Computed exciton binding energy and energy of the first bright exciton: crystals that contain nitrogen

For 8 crystals that contain nitrogen, the exciton binding energy and energy of the first bright exciton were calculated with G0W0+BSE. The calculations were run in VASP 6.6.1, and the results are collected in the table. All structures had been relaxed beforehand, with HSE06+D3.

| crystal | binding energy of the lowest direct exciton (eV) | first bright exciton (eV) |
|---|---|---|
| AgCN (R3m) | 1.2 | 5.1 |
| H4CSN2 (Pmc2_1) | 1.7 | 5.4 |
| TeH4CN2 (Pnma) | 1.2 | 3.9 |
| H4SeCN2 (Pmc2_1) | 1.2 | 4.9 |
| H4CN2O (P-42_1m) | 2.5 | 7.0 |
| AuCN (R3m) | 0.9 | 4.8 |
| CuCN (R3m) | 1.2 | 3.5 |
| H4CN2O (Pnma) | 2.7 | 6.6 |

For H4CN2O (P-42_1m), an energy of the first bright exciton of 7.0 eV is calculated, which is the highest in the table. The lowest energy of the first bright exciton is that of CuCN, 3.5 eV. Crystals with a larger exciton binding energy tend to have a higher energy of the first bright exciton as well. CuCN and AuCN go against this. Although the exciton binding energy of CuCN (1.2 eV) is larger than that of AuCN (0.9 eV), a lower energy of the first bright exciton is obtained for CuCN: 3.5 eV against 4.8 eV. Among the listed crystals, 5 contain hydrogen. Their mean energy of the first bright exciton is 5.6 eV, against 4.5 eV for the others. When one element is replaced by the next one down its group, the energy of the first bright exciton does not change in one direction throughout: CuCN 3.5 eV, AgCN 5.1 eV, AuCN 4.8 eV.